### Results on ionisation energy and mean nearest-neighbour distance for sheets that contain sulfur

The table below lists ionisation energy and mean nearest-neighbour distance for 8 sheets that contain sulfur, all calculated at the AM05 level with SIESTA 5.4.2.

```
crystal	ionisation energy (eV)	mean nearest-neighbour distance (Å)
HfSn2S6	6.65	2.570
ZrSnS4	6.49	2.564
VReS4	5.72	2.341
HfMoSnS6	5.66	2.457
PdPtSe2S2	5.16	2.304
NbSI2	4.97	2.511
GeS	4.62	2.403
PbS	4.36	2.697
```

For mean nearest-neighbour distance, the range runs from 2.304 Å for PdPtSe2S2 up to 2.697 Å for PbS. Across these crystals, ionisation energy does not follow mean nearest-neighbour distance in any obvious way.